### Phonon-limited resistivity at 300 K, Drude plasma energy and product of resistivity and mean free path for a set of crystals of space group P-6m2

For 13 crystals of space group P-6m2, the table gives the phonon-limited resistivity at 300 K, Drude plasma energy and product of resistivity and mean free path as calculated with r2SCAN in the unnamed plane-wave code. Mean atomic masses are obtained from the formulas, independently of any calculation.

| crystal | mean atomic mass (u) | resistivity from phonons at 300 K (μΩ cm) | Drude plasma energy (eV) | resistivity × mean free path (×10⁻¹⁶ Ω m²) |
|---|---|---|---|---|
| Au3Pt | 196.50 | 4.6 | 7.4 | 9.095 |
| Pd3Pt | 128.59 | 20.2 | 6.4 | 4.887 |
| VWN2 | 65.70 | 16.5 | 5.4 | 7.896 |
| NbVC2 | 41.97 | 25.6 | 5.4 | 8.350 |
| V2CN | 31.98 | 15.2 | 5.2 | 7.986 |
| Mo2SbP | 86.16 | 22.9 | 4.9 | 10.932 |
| W2SiC | 101.94 | 19.9 | 4.2 | 15.658 |
| ZrVC2 | 41.55 | 34.6 | 3.6 | 18.022 |
| Sr2NiCuP2 | 59.90 | 22.2 | 3.4 | 26.817 |
| Sr2NiCuAs2 | 74.55 | 24.9 | 3.2 | 26.558 |
| Sr2NiCuSb2 | 90.17 | 25.6 | 3.2 | 27.885 |
| Nb2SiC | 56.48 | 62.5 | 3.1 | 20.958 |
| ZrMoN2 | 53.80 | 73.8 | 2.8 | 19.605 |

The highest phonon-limited resistivity at 300 K belongs to ZrMoN2 (73.8 μΩ cm), the lowest phonon-limited resistivity at 300 K to Au3Pt (4.6 μΩ cm). The Drude plasma energy tends to fall as the phonon-limited resistivity at 300 K rises. NbVC2 and W2SiC run against this tendency. NbVC2 has the higher phonon-limited resistivity at 300 K, 25.6 μΩ cm against 19.9 μΩ cm, but its Drude plasma energy, 5.4 eV, is higher than the 4.2 eV of W2SiC. The values Sr2NiCuP2 22.2 μΩ cm, Sr2NiCuAs2 24.9 μΩ cm, Sr2NiCuSb2 25.6 μΩ cm show the phonon-limited resistivity at 300 K rising at every step down the group. Pd3Pt and W2SiC have nearly the same phonon-limited resistivity at 300 K (20.2 μΩ cm and 19.9 μΩ cm) but clearly different values of Drude plasma energy (6.4 eV and 4.2 eV).